## The volume per atom and density of crystals of space group P-6m2, calculated

Calculated values of volume per atom and density follow for 7 crystals of space group P-6m2. Method: GFN1-xTB. Program: tblite. Mean atomic mass is not a calculated result. It follows from the formula.

\begin{tabular}{lrrr}
\hline
crystal & volume per atom (Å³) & mean atomic mass (u) & density (g/cm³) \\
\hline
SiC3 & 12.231 & 16.0 & 2.18 \\
Ti7NbS8 & 14.848 & 42.8 & 4.78 \\
AlB7As8 & 17.328 & 43.9 & 4.20 \\
Ti3SeS2 & 16.472 & 47.8 & 4.82 \\
TaMo3Se8 & 19.822 & 91.7 & 7.68 \\
Si5Sn & 23.400 & 43.2 & 3.06 \\
GeC & 12.906 & 42.3 & 5.45 \\
\hline
\end{tabular}

A larger volume per atom tends to go with a higher mean atomic mass, though not in every case. Si5Sn and Ti3SeS2 are an exception. The volume per atom of Si5Sn, 23.400 Å³, exceeds that of Ti3SeS2, 16.472 Å³, yet the mean atomic mass of Si5Sn is lower: 43.2 u against 47.8 u.